Band gaps for a set of crystals that contain oxygen

Using LDA in Quantum ESPRESSO, we obtained the band gaps of 9 crystals that contain oxygen. The table shows them. We used structures relaxed with r2SCAN. The mean atomic mass follows directly from the composition. It is not computed.

| crystal | structure | band gap (eV) | mean atomic mass (u) |
|---|---|---|---|
| InAu3O2 | Pmma | 0.000 | 123.0 |
| Ta2PdO6 | Cmmm | 0.000 | 62.7 |
| PbSb2O6 | P-31m | 2.025 | 60.7 |
| NaHfNbPbO6 | F-43m | 2.580 | 59.8 |
| In2O3 | R-3c | 1.102 | 55.5 |
| Ba2TiSnO6 | P4/mmm | 2.395 | 53.7 |
| MgWO4 | P2/c | 3.268 | 45.4 |
| LaMgScO4 | I4mm | 2.690 | 38.9 |
| Y2MgO4 | I4/mmm | 3.006 | 38.0 |

For the 3 crystals that contain magnesium, the band gap averages 2.988 eV. The remaining crystals average 1.350 eV. Mean atomic mass and band gap mostly run in opposite directions. A higher mean atomic mass usually comes with a smaller band gap. PbSb2O6 and In2O3 go against this trend. The mean atomic mass of PbSb2O6 is higher (60.7 u against 55.5 u). Yet its band gap is larger: 2.025 eV against 1.102 eV.

Calculations of this kind cannot confirm that each crystal can be made. Some of them exist only on paper.